We look at 12 crystals that contain platinum. Their Young's modulus, density of states near the Fermi level and elastic constant C11 were calculated with PBEsol. The code was VASP. Unlike the other columns, the mean atomic mass is not computed. The formula gives it.

```
crystal        structure  Young's modulus (GPa)  DOS within 0.2 eV of the Fermi level (states/eV per atom)  mean atomic mass (u)  C11 (GPa)
PtW3               Pm-3n                 302.21                                                        0.9                186.65      622.4
NiPt3         Cu3Au type                 261.36                                                        1.6                160.98      369.7
PtGeO2              R-3m                 124.23                                                        0.4                 74.93      188.5
GaPt7              Fm-3m                 199.09                                                        1.1                179.41      345.5
AlAgPtRu           F-43m                 155.23                                                        0.9                107.75      241.2
Pt3Ru3W2           P-6m2                 411.11                                                        0.6                157.02      527.3
Cd2Pt       antifluorite                  44.72                                                        0.3                139.97      118.9
ScPt2        cubic Laves                 241.99                                                        0.8                145.04      292.2
InCuPt2           P4/mmm                 189.26                                                        0.3                142.13      265.5
LiCdPtSn           F-43m                  82.20                                                        0.3                108.28      115.2
CoNiPt              I4mm                 297.66                                                        1.1                104.24      450.6
Al4CoPtRu2        P4/mmm                 281.37                                                        0.4                 70.51      323.9
```

The highest Young's modulus in the table belongs to Pt3Ru3W2. The lowest belongs to Cd2Pt. There is a tendency here. A higher Young's modulus mostly means a higher elastic constant C11. The tendency does not hold for Pt3Ru3W2 and PtW3. The Young's modulus is 411.11 GPa for Pt3Ru3W2 and 302.21 GPa for PtW3. The elastic constant C11 is 527.3 GPa for Pt3Ru3W2 and 622.4 GPa for PtW3, so lower for Pt3Ru3W2.

A caveat: calculations of this kind cannot tell us if every crystal here can be made. Some are known only on paper.